For 8 point defects in crystals that contain oxygen, the gap between filled and empty levels and maximum atomic spin moment were calculated with PBE in GPAW 26.7.0 and are given in the table. Before these calculations, each structure was relaxed with LDA.

| crystal | crystal structure | defect | gap between filled and empty levels (eV) | max. spin moment of an atom (μB) |
|---|---|---|---|---|
| Li2NbBiO6 | R3 | Sn-doped, cell of 40 atoms | 0.00 | 0.059 |
| LiGaO2 | R-3m | Li vacancy, cell of 27 atoms | 0.00 | 0.067 |
| CsAlO2 | Fd-3m | Ge-doped, cell of 32 atoms | 0.00 | 0.147 |
| MgZnO2 | P-4m2 | Zn vacancy, cell of 31 atoms | 0.00 | 0.182 |
| Rb3TaO8 | I-42m | F-doped, cell of 24 atoms | 0.59 | 0.195 |
| TaNbO5 | Pm | N-doped, cell of 28 atoms | 0.73 | 0.262 |
| NbAlO4 | Cmmm | As-doped, cell of 24 atoms | 0.30 | 0.297 |
| HfSn3O8 | C2/m | N-doped, cell of 24 atoms | 0.93 | 0.312 |

The tendency is clear but not strict: a larger maximum atomic spin moment usually means a larger gap between filled and empty levels. As-doped NbAlO4 goes against this: its maximum atomic spin moment is larger than that of F-doped Rb3TaO8 (0.297 μB against 0.195 μB), yet its gap between filled and empty levels is smaller (0.30 eV against 0.59 eV).